# Overview of band gaps in crystals that contain scandium

This table collects calculated band gaps for 9 crystals that contain scandium, obtained with RPBE in VASP 6.6.1. The crystal structures were relaxed beforehand with a different method, PBEsol. The column for mean atomic mass is derived from the formula alone.

| crystal | band gap (eV) | mean atomic mass (u) |
|---|---|---|
| ScVAl2 (Pmmm) | 0.00 | 37.5 |
| ScTa2VO8 (Imm2) | 0.00 | 48.8 |
| ScCrF5 (Immm) | 0.29 | 27.4 |
| Sc5InN6 (C2/m) | 0.67 | 35.3 |
| YScIn2N4 (P3m1) | 1.20 | 52.4 |
| YSc2In2N5 (R-3m) | 1.38 | 47.8 |
| ScInN2 (C2/m) | 1.53 | 46.9 |
| LuScGa2O6 (Cm) | 2.67 | 45.5 |
| ScAlIn2O6 (R3) | 2.79 | 39.8 |

No clear tendency links the mean atomic mass of these crystals to their band gap. The mean band gap is 1.82 eV among the 3 crystals that contain oxygen and 0.84 eV among the others.